For 12 films with (111) faces, the mean nearest-neighbour distance and surface energy were calculated with PET-OMat-S using UPET, and the results are given below.

```
crystal       crystal structure    film  mean nearest-neighbour distance (Å)  surface energy (J/m²)
LaB6(111)                 Pm-3m   7.2 Å                                1.831                    1.6
Pd(111)                     fcc   8.9 Å                                2.779                    1.3
La3In(111)           Cu3Au type  11.7 Å                                3.452                    0.6
GaNi3(111)           Cu3Au type   8.3 Å                                2.490                    1.6
CuAu3(111)           Cu3Au type   4.6 Å                                2.741                    0.8
CoSi2(111)             fluorite  18.4 Å                                2.311                    1.3
YB6(111)                  Pm-3m   7.0 Å                                1.793                    1.4
Ba2Si(111)         antifluorite   9.3 Å                                3.503                    0.3
K2PtBr6(111)              Fm-3m  12.2 Å                                2.735                    0.0
Co(111)                     fcc  14.2 Å                                2.459                    2.1
MgIn3(111)           Cu3Au type   8.0 Å                                3.251                    0.3
Cs2SnI6(111)              Fm-3m  20.9 Å                                3.192                    0.0
```

As a tendency, surface energy and mean nearest-neighbour distance move in opposite directions across these crystals. Compare La3In(111) and K2PtBr6(111): the surface energy is 0.6 J/m² for La3In(111) and 0.0 J/m² for K2PtBr6(111), yet the mean nearest-neighbour distance of La3In(111), 3.452 Å, is larger than that of K2PtBr6(111), 2.735 Å. Likewise, Co(111) has a higher surface energy than YB6(111), with 2.1 J/m² against 1.4 J/m², and yet the mean nearest-neighbour distance of Co(111), at 2.459 Å, is larger than the value of 1.793 Å for YB6(111).